Calculated density, maximum zone-centre phonon frequency without LO shift, minimum optical phonon frequency and mean nearest-neighbour distance for a set of crystals of space group I-42m that contain oxygen

Below are MACE-MPA-0 values of density, maximum zone-centre phonon frequency without LO shift, minimum optical phonon frequency and mean nearest-neighbour distance for 11 crystals of space group I-42m that contain oxygen, obtained with MACE.

<table>
<tr><th>crystal</th><th>density (g/cm³)</th><th>max. phonon at Γ, no LO shift (cm⁻¹)</th><th>min. optical phonon at Γ (cm⁻¹)</th><th>mean nearest-neighbour distance (Å)</th></tr>
<tr><td>ScAl2GaO6</td><td>4.6</td><td>1006.9</td><td>-317.75</td><td>1.909</td></tr>
<tr><td>LuYAl2O6</td><td>6.8</td><td>788.3</td><td>-195.97</td><td>1.967</td></tr>
<tr><td>ScTi2AgO6</td><td>5.2</td><td>785.3</td><td>-233.96</td><td>2.045</td></tr>
<tr><td>CaZr2PbO6</td><td>6.2</td><td>762.9</td><td>-131.84</td><td>2.209</td></tr>
<tr><td>ScTi2AuO6</td><td>6.5</td><td>758.3</td><td>-227.61</td><td>2.057</td></tr>
<tr><td>Ta3GeO8</td><td>8.8</td><td>729.5</td><td>-168.11</td><td>1.982</td></tr>
<tr><td>CaSn2PbO6</td><td>7.2</td><td>689.0</td><td>-135.03</td><td>2.174</td></tr>
<tr><td>SrCaTa2O6</td><td>7.5</td><td>675.9</td><td>-88.59</td><td>2.146</td></tr>
<tr><td>CsLaSn2O6</td><td>7.0</td><td>636.3</td><td>-110.03</td><td>2.233</td></tr>
<tr><td>SrLaZr2O6</td><td>5.9</td><td>600.5</td><td>-102.37</td><td>2.217</td></tr>
<tr><td>SrNb2PbO6</td><td>7.0</td><td>596.0</td><td>-43.50</td><td>2.189</td></tr>
</table>

The mean nearest-neighbour distance ranges from 1.909 Å for ScAl2GaO6 to 2.233 Å for CsLaSn2O6. Maximum zone-centre phonon frequency without LO shift and mean nearest-neighbour distance tend to move in opposite directions across the table. CaZr2PbO6 and SrCaTa2O6 run against this trend. The maximum zone-centre phonon frequency without LO shift of CaZr2PbO6 is higher (762.9 cm⁻¹ against 675.9 cm⁻¹), but its mean nearest-neighbour distance is larger (2.209 Å against 2.146 Å). Likewise, the higher maximum zone-centre phonon frequency without LO shift of CsLaSn2O6 relative to SrNb2PbO6 (636.3 cm⁻¹ vs. 596.0 cm⁻¹) coincides with a larger mean nearest-neighbour distance (2.233 Å vs. 2.189 Å). Imaginary phonon frequencies appear in the table with a negative sign. Their presence indicates that this form of the structure is not stable.